Data memo: surface energy and minimum direct gap of films with (110) faces

Calculations with r2SCAN in VASP gave the surface energy and minimum direct gap shown below for 10 films with (110) faces.

```
crystal,crystal structure,film,surface energy (J/m²),minimum direct gap (eV)
TiCoBi(110),half-Heusler,6.3 Å,1.585,0.15
LiGe2N3(110),Cmc2_1,14.3 Å,1.540,3.02
ThPdSn(110),half-Heusler,9.5 Å,1.415,0.29
TiO2(110),I4_1/amd,5.3 Å,1.210,3.25
TaAgS3(110),Cmcm,13.0 Å,0.863,0.33
InAgSe2(110),I-42d,13.1 Å,0.345,1.16
ZnTe(110),zinc blende,4.4 Å,0.263,2.74
KCl(110),CsCl type,7.9 Å,0.239,5.00
HgS(110),zinc blende,22.9 Å,0.233,0.32
SnSe(110),rock salt,12.6 Å,0.175,0.80
```

Sorting by minimum direct gap gives no clear ordering of the surface energy. KCl(110) has the largest minimum direct gap in the table, 5.00 eV, and TiCoBi(110) the smallest, 0.15 eV.